Calculated distance to the site's neighbours and change in volume per atom for point defects in crystals that contain aluminium

We used MACE with MACE-MPA-0 to calculate the distance to the site's neighbours and change in volume per atom of 16 point defects in crystals that contain aluminium. The table shows what came out.

```
crystal      crystal structure                      defect  mean distance to neighbours (Å)  change in volume (%)
Al2SiGeO7                   Cm  Sb-doped, cell of 44 atoms                            1.897                  2.10
Al2O3                     C2/m                      25% Ge                            1.945                  8.09
Sc2AlGaO6                   Cm                      25% Mg                            1.966                  2.01
AlGaAsN                   P3m1                    11.1% Zn                            1.984                 −0.83
Al2Ga3InN6                P3m1                     5.56% C                            2.047                  0.64
AlGa2InP4                P-4m2   N-doped, cell of 32 atoms                            2.064                 −3.55
Nb2AlC                P6_3/mmc   W-doped, cell of 32 atoms                            2.148                 −0.87
AlInP2                    P3m1   C-doped, cell of 36 atoms                            2.167                 −2.31
Ta3AlC2               P6_3/mmc  Nb-doped, cell of 48 atoms                            2.240                  0.22
AlAs               zinc blende   P-doped, cell of 32 atoms                            2.398                 −0.75
Al2Ga2InAs5                R3m                    6.67% Ge                            2.503                  0.92
Al6Co                     R-3m  Sn-doped, cell of 28 atoms                            2.572                  2.47
GaAl3As4                    Cm  Mg-doped, cell of 32 atoms                            2.599                  1.75
Al4GaSb3P2                 R3m  Te-doped, cell of 30 atoms                            2.769                  2.70
Al10WMo                   P312  Sn-doped, cell of 36 atoms                            2.837                  1.34
Al2Cu                   I4/mcm                    6.25% Sb                            3.049                  2.97
```

We looked for a link between the change in volume per atom and the distance to the site's neighbours, but in this table there is no clear one. On average, the distance to the site's neighbours is 1.936 Å for the 3 crystals that contain oxygen and 2.414 Å for the rest.